## Computed Debye temperature and density for crystals that contain tin

We worked through 10 crystals that contain tin in UPET, computing the Debye temperature and density of each with PET-OMAD-S, and the results went into the table below.

<table>
<tr><th>crystal</th><th>elastic Debye temperature (K)</th><th>density (g/cm³)</th></tr>
<tr><td>Si10SnC (C222)</td><td>527.59</td><td>3.03</td></tr>
<tr><td>Si9Sn (Imm2)</td><td>460.50</td><td>2.91</td></tr>
<tr><td>Si5Sn2C (Cmm2)</td><td>403.12</td><td>4.01</td></tr>
<tr><td>Mg8Ge3Sn (Pm-3m)</td><td>363.10</td><td>3.27</td></tr>
<tr><td>Mg4Cu4Sn3Sb (P-43m)</td><td>310.26</td><td>5.92</td></tr>
<tr><td>ZrSiGe4Sn2 (Cm)</td><td>220.26</td><td>5.46</td></tr>
<tr><td>GeSn2Te2Se (P-3m1)</td><td>212.99</td><td>6.46</td></tr>
<tr><td>Cd3SnTe2Se2 (C2/m)</td><td>207.74</td><td>7.07</td></tr>
<tr><td>Cu3Au2Sn (C2)</td><td>194.43</td><td>12.95</td></tr>
<tr><td>CsSnICl2 (P4/mmm)</td><td>148.14</td><td>3.99</td></tr>
</table>

For Debye temperature, the range ran from 148.14 K for CsSnICl2 up to 527.59 K for Si10SnC. We saw density run against Debye temperature in the main, so that a higher Debye temperature usually went with a lower density.

Mg4Cu4Sn3Sb and CsSnICl2 were among the cases that broke the trend. With 310.26 K, Mg4Cu4Sn3Sb had a Debye temperature that was higher than the 148.14 K of CsSnICl2, and still its density of 5.92 g/cm³ was higher than the 3.99 g/cm³ of CsSnICl2. Among the 4 crystals that contain silicon, the average Debye temperature was 402.87 K, against 239.44 K among all the others.